### Calculated values: substitution energy, change in volume per atom and distance to the site's neighbours of magnesium-doped crystals

Calculation setup: PET-OMAD-S, code UPET. The table gives substitution energy, change in volume per atom and distance to the site's neighbours for 11 magnesium-doped crystals.

```
crystal     crystal structure                      defect  substitution energy (eV)  change in volume (%)  mean distance to neighbours (Å)
InRh                CsCl type  Mg-doped, cell of 32 atoms                    −0.639                 −0.57                             2.77
Al5GaSb6                   Pm  Mg-doped, cell of 24 atoms                     0.280                  1.26                             2.74
NaIO4                  I4_1/a  Mg-doped, cell of 24 atoms                    −1.702                 −8.77                             2.32
In2SbP                    R3m  Mg-doped, cell of 28 atoms                    −0.027                 −0.81                             2.66
Si3C                      R3m  Mg-doped, cell of 28 atoms                    −0.410                  1.33                             2.26
AlIn4Sb4As                R3m  Mg-doped, cell of 30 atoms                     0.105                 −0.23                             2.76
Ga4SiPb                   R3m  Mg-doped, cell of 24 atoms                    −0.343                 −1.43                             2.87
Zn3CdSe4                P-43m  Mg-doped, cell of 32 atoms                    −1.290                 −0.48                             2.54
LiBC                 P6_3/mmc  Mg-doped, cell of 54 atoms                     0.396                  0.70                             2.35
Si5C                     C2/m  Mg-doped, cell of 24 atoms                     1.174                 −4.10                             2.65
LuInAu2               Heusler  Mg-doped, cell of 32 atoms                    −0.436                 −0.35                             2.87
```

Of all entries, Mg-doped Si5C has the highest substitution energy, at 1.174 eV. Mg-doped NaIO4 has the lowest, at −1.702 eV. In this set, substitution energy does not follow change in volume per atom in any clear way. For the 3 entries that contain carbon, the average substitution energy comes to 0.387 eV, and for the remainder to −0.506 eV. Defect energies are for neutral defects, with atoms exchanged with the pure elements.